### Calculated volume per atom, density of states near the Fermi level and Fermi velocity of crystals that contain iodine

What follows is a table of 9 crystals that contain iodine with their volume per atom, density of states near the Fermi level and Fermi velocity, each value calculated with LDA in CP2K 2026.2.

```
crystal,structure,volume per atom (Å³),DOS within 0.2 eV of the Fermi level (states/eV per atom),mean Fermi velocity (×10⁵ m/s)
Co2IN,P3m1,14.25,1.03,2.15
CrCuIN,R3m,16.73,0.52,2.58
CoNiPI,P3m1,18.61,0.74,2.83
CoNiAsI,P3m1,19.33,0.86,3.10
MgNiPI,Pmm2,23.46,0.71,3.70
BiI,zinc blende,49.87,1.19,3.74
NiI,rock salt,18.94,0.72,6.16
AlInPI,P4mm,25.86,0.33,6.31
BiI,rock salt,35.95,0.78,11.19
```

The Fermi velocity follows the volume per atom fairly well, in the sense that crystals whose volume per atom is larger mostly have a higher Fermi velocity too. Not every pair fits, though. MgNiPI has a volume per atom of 23.46 Å³ and NiI one of 18.94 Å³, so MgNiPI is the one with the larger volume per atom, and still its Fermi velocity of 3.70 ×10⁵ m/s is lower than the 6.16 ×10⁵ m/s of NiI. The same happens with BiI (zinc blende) and AlInPI. At 49.87 Å³, BiI (zinc blende) has a larger volume per atom than AlInPI (25.86 Å³), but its Fermi velocity (3.74 ×10⁵ m/s) is still lower than that of AlInPI (6.31 ×10⁵ m/s). The volume per atom ranges from 14.25 Å³ for Co2IN up to 49.87 Å³ for BiI (zinc blende).

Calculations of this kind don't show whether all of these crystals can actually be made, and some of them exist only on paper.